Defect formation energy, maximum atomic spin moment and density of states near the Fermi level of hydrogen interstitials

The table below lists the defect formation energy, maximum atomic spin moment and density of states near the Fermi level of 7 hydrogen interstitials, calculated with PBE in Quantum ESPRESSO.

| crystal | crystal structure | defect | defect formation energy (eV) | max. spin moment of an atom (μB) | DOS within 0.4 eV of the Fermi level (states/eV per atom) |
|---|---|---|---|---|---|
| ZrHfCrN3 | P3m1 | H interstitial, cell of 25 atoms | 1.5 | 1.8 | 0.3 |
| Al2CoNi | P4/mmm | H interstitial, cell of 33 atoms | 0.7 | 0.5 | 0.5 |
| Co | I4/mmm | H interstitial, +2.4% biaxial strain in the (001) plane, cell of 28 atoms | 0.2 | 1.7 | 1.1 |
| FeNi3 | Cu3Au type | H interstitial, cell of 33 atoms | 0.1 | 3.0 | 0.8 |
| Ni | fcc | H interstitial, cell of 28 atoms | 0.1 | 0.7 | 1.5 |
| ScCo2 | cubic Laves | H interstitial, cell of 25 atoms | 0.1 | 1.1 | 1.1 |
| VO2 | P4_2/mnm | H interstitial, cell of 25 atoms | -0.4 | 0.9 | 0.4 |

The density of states near the Fermi level does not follow the maximum atomic spin moment in any obvious pattern here. The H interstitial in FeNi3 has the largest maximum atomic spin moment in the table, 3.0 μB, and the H interstitial in Al2CoNi the smallest, 0.5 μB.

The energies refer to neutral defects, with the pure elements as the source and sink for atoms.